The table below lists the surface energy, ionisation energy and minimum direct gap of 9 films with (001) faces, all calculated with PBE in VASP.

| crystal | crystal structure | film | surface energy (J/m²) | ionisation energy (eV) | minimum direct gap (eV) |
|---|---|---|---|---|---|
| PbF2(001) | Pnma | 11.7 Å | 0.2 | 6.52 | 4.6 |
| Ba2TiO4(001) | I4/mmm | 6.7 Å | 0.3 | 3.26 | 1.9 |
| SrO(001) | rock salt | 10.4 Å | 0.5 | 3.55 | 2.4 |
| TaAlO4(001) | C2/m | 6.2 Å | 0.7 | 6.80 | 4.2 |
| HfGeO4(001) | I4_1/a | 7.9 Å | 0.9 | 7.51 | 3.7 |
| YN(001) | rock salt | 7.4 Å | 1.0 | 3.17 | 0.4 |
| SiGeO4(001) | P2/c | 9.3 Å | 1.1 | 7.41 | 3.2 |
| HfTiO4(001) | P2_1/c | 7.8 Å | 1.2 | 6.36 | 2.4 |
| LaLuO3(001) | P2_1/m | 13.3 Å | 1.6 | 4.05 | 2.7 |

- The largest minimum direct gap in the table belongs to PbF2(001), at 4.6 eV, and the smallest to YN(001), at 0.4 eV.
- As a general trend, a crystal with a higher ionisation energy tends to have a larger minimum direct gap too.
- Compare HfGeO4(001) with PbF2(001). The ionisation energy is 7.51 eV for HfGeO4(001) and 6.52 eV for PbF2(001), so HfGeO4(001) has the higher ionisation energy, but its minimum direct gap is smaller: 3.7 eV against 4.6 eV.